What this table holds is the elastic constant C33, elastic constant C44 and elastic constant C11 of 15 crystals of space group R3m that contain sulfur. None of it is measured: every value comes from PET-OMat-S calculations run in UPET 0.3.1.

```
crystal     C33 (GPa)  C44 (GPa)  C11 (GPa)
Co3Si2SeS       285.8       88.2      224.6
MnZnSeS         131.2       21.5      103.3
MgZn3CdS5       115.0       22.1       95.6
Cu5SeS4         122.7       13.5       93.6
CdNiS2          105.8        4.7       87.8
CuBS2           231.7       36.4       82.8
Be2Cd3S5        143.5       21.5       81.0
Mg2Cd3SeS4       87.1       15.4       80.5
Zn3Cd5Se7S       89.3       16.4       76.0
KScTeS           67.0       23.2       72.4
Cd5Hg2TeS6       81.6       14.1       72.3
Mg5Se4S          77.8       13.4       71.2
PbSnS3            5.3        2.7       71.0
KVS2            105.7       28.8       70.6
Cd2TeS           70.8        8.8       63.5
```

- Of all the crystals here, the elastic constant C11 is highest for Co3Si2SeS (224.6 GPa) and lowest for Cd2TeS (63.5 GPa).
- There is a tendency here: where the elastic constant C33 is higher, the elastic constant C11 is usually higher too.
- An exception is KVS2: its elastic constant C33 is higher than that of KScTeS (105.7 GPa against 67.0 GPa), yet its elastic constant C11 is lower (70.6 GPa against 72.4 GPa).